What follows is a table of 12 point defects in crystals that contain tellurium together with their change in volume per atom and distance to the site's neighbours, each value calculated with rev-vdW-DF2 in Quantum ESPRESSO.

```
crystal	crystal structure	defect	change in volume (%)	mean distance to neighbours (Å)
Sb4Te5Se	C2/m	25% Si	-4.924	2.880
Mo2Te3Se	P3m1	16.7% As	-4.053	2.510
Ge2BiSbTe5	P3m1	5% As	-1.937	2.836
MoTeSe	P6_3mc	25% Sb	-1.514	2.860
WMoTe3Se	P-3m1	Cl-doped, cell of 36 atoms	-1.135	2.489
WMoTeSe3	P3m1	Br-doped, cell of 24 atoms	-1.042	2.642
TaMoTeSe3	P3m1	P-doped, cell of 24 atoms	-0.449	2.429
Ge2As2Te5	P-3m1	In-doped, cell of 36 atoms	0.195	3.042
TaWTe2Se2	P3m1	Bi-doped, cell of 24 atoms	1.311	2.848
Ga2TeSe	R3m	25% Bi, −1.2% biaxial strain in the (0001) plane	1.620	2.749
Cu2TeS	P4mm	25% Br	5.063	2.551
TiMoTe2S2	P-6m2	Sb-doped, cell of 24 atoms	5.593	2.653
```

Sorting the table by distance to the site's neighbours does not bring the change in volume per atom into any recognisable order. For the 6 entries that contain molybdenum, the distance to the site's neighbours averages 2.597 Å, compared with 2.818 Å for all other entries. Of the crystals in the table, In-doped Ge2As2Te5 has the largest distance to the site's neighbours, at 3.042 Å, and P-doped TaMoTeSe3 the smallest distance to the site's neighbours, at 2.429 Å.